This table covers 7 point defects in crystals that contain fluorine. The columns give maximum atomic spin moment and gap between filled and empty levels, calculated with PBE in VASP 6.6.1.

```
crystal  crystal structure                      defect  max. spin moment of an atom (μB)  gap between filled and empty levels (eV)
MgZnF4                Cmmm  Li-doped, cell of 24 atoms                               0.1                                     0.000
KAgGeF6              F-43m  In-doped, cell of 36 atoms                               0.2                                     0.000
RhF3                  R-3c                     16.7% O                               0.4                                     0.313
LiHF2                 R-3m  Cd-doped, cell of 64 atoms                               0.4                                     0.397
NaBiF4                R-3m  Se-doped, cell of 24 atoms                               0.5                                     0.000
NaAuF4              I4/mcm  Sn-doped, cell of 24 atoms                               0.6                                     0.694
YF3                   Pnma                      25% Ti                               0.9                                     0.620
```

Where the maximum atomic spin moment is larger, the gap between filled and empty levels is mostly larger too. Se-doped NaBiF4 does not follow this. Its maximum atomic spin moment is larger than that of RhF3 with 16.7% O, 0.5 μB against 0.4 μB. Yet its gap between filled and empty levels is smaller: 0.000 eV against 0.313 eV.